This table holds elastic constant C13 and band gap of 14 crystals of space group I-4. Each value is a PBEsol result from the unnamed code.

```
crystal,C13 (GPa),band gap (eV)
GaPO4,21,4.794
ZrHfTiGeO8,128,3.268
NaGaSnS4,17,2.390
MgGa2GeN4,137,1.939
Ga2CdO4,70,1.774
HfSi4C5,151,1.732
Ga5AsP4,58,1.415
GaAgSnS4,30,1.346
Sc2CuAgS4,70,1.287
BeCdSi2As4,55,1.050
HfZnCu2Se4,63,1.014
InCu2BSe4,65,0.569
In5AsP4,51,0.375
Cd2SiGeAs4,51,0.148
```

Sorting by band gap does not bring out any clear order in elastic constant C13. GaPO4 has the largest band gap in the table, 4.794 eV. Cd2SiGeAs4 has the smallest, 0.148 eV. Calculated with PBEsol, band gaps are mostly smaller than measured.